Computed values of minimum direct gaps across crystals that contain carbon

Calculations with TASK in VASP were carried out for 15 crystals that contain carbon. The table gives the resulting minimum direct gaps. Prior to these calculations, all structures were relaxed with r2SCAN. Mean atomic masses are included for reference. They follow from the formula and are not outputs of the calculations.

\begin{tabular}{lrr}
\hline
crystal & mean atomic mass (u) & minimum direct gap (eV) \\
\hline
CN (Pnnm) & 13 & 5.10 \\
CaMgC2O6 (R-3) & 18 & 6.97 \\
SiC (R3m) & 20 & 3.98 \\
Mg2C (antifluorite) & 20 & 2.56 \\
Al4C3 (R-3m) & 21 & 2.71 \\
YScC3N6 (Cm) & 23 & 3.29 \\
ScAl2CNO (R-3m) & 23 & 1.20 \\
CuCNO (Cm) & 26 & 3.30 \\
CuCNO (P6\_3mc) & 26 & 2.62 \\
AgC2N3 (Cmcm) & 29 & 4.31 \\
CuCSN (P6\_3mc) & 30 & 3.40 \\
Ca2C (antifluorite) & 31 & 0.62 \\
LuScC3N6 (Cm) & 31 & 3.30 \\
CdCN2 (R-3m) & 38 & 4.11 \\
CuSeCN (P6\_3mc) & 42 & 3.02 \\
\hline
\end{tabular}

Sorting the crystals by minimum direct gap does not bring out any consistent trend in the mean atomic mass. No crystal in the table exceeds the minimum direct gap of CaMgC2O6, which is 6.97 eV, and none falls below that of Ca2C, which is 0.62 eV.